# Degree of spin polarisation near the Fermi level and net spin moment per atom of crystals of four elements

Values of degree of spin polarisation near the Fermi level and net spin moment per atom for 8 crystals of four elements are given below. They were computed with GPAW 26.7.0 using LDA. The calculations use structures previously relaxed with PBEsol.

| crystal | structure | degree of spin polarisation (%) | net moment per atom (μB) |
|---|---|---|---|
| VPb2SbO6 | Amm2 | 80.08 | 0.14 |
| V2NiPtSi2 | R3m | 75.62 | 0.31 |
| LiFeAgTe2 | C2/m | 71.60 | 0.63 |
| CoCuPdPt | Pmmm | 67.99 | 0.62 |
| SrZrFe2O6 | P4/mmm | 53.48 | 0.38 |
| Co3Pd3PtW | P-4m2 | 48.25 | 0.38 |
| Co3Ni3PtW | P-4m2 | 37.07 | 0.37 |
| Co3Pd2RuSi3 | Amm2 | 11.33 | 0.07 |

Of all entries, VPb2SbO6 has the highest degree of spin polarisation near the Fermi level, at 80.08 %, and Co3Pd2RuSi3 the lowest, at 11.33 %. No clear dependence of degree of spin polarisation near the Fermi level on net spin moment per atom is apparent in these data. Crystals that contain cobalt (4 entries) have a mean degree of spin polarisation near the Fermi level of 41.16 %, the others one of 70.19 %.

The data say nothing about whether the crystals can be prepared. Some of them are purely hypothetical.